**Sheets that contain phosphorus: electron affinity and band gap**

This screening covers 8 sheets that contain phosphorus. For each crystal, the electron affinity and band gap were computed at the LDA level using GPAW 26.7.0. Structural relaxation was done separately, using PBE+D3(BJ).

```
crystal            form  electron affinity (eV)  band gap (eV)
NbInP2Br2  single layer                     5.7            0.4
PtPBr          3 layers                     4.9            0.4
GeP            3 layers                     4.5            0.5
SnP2S6     single layer                     5.2            1.2
AgBiP2Se6      2 layers                     4.4            1.2
P2Se3          3 layers                     3.7            1.5
AsPS3          4 layers                     3.9            1.6
P2S3       single layer                     3.7            2.1
```

The mean band gap is 1.6 eV for the 3 crystals that contain sulfur. It is 0.8 eV for all other crystals listed. There is an inverse tendency between band gap and electron affinity. Crystals with a larger band gap mostly show a smaller electron affinity. An example against the trend is SnP2S6. Its band gap of 1.2 eV exceeds the 0.5 eV of GeP. Its electron affinity of 5.2 eV is nonetheless larger than that of GeP, which is 4.5 eV.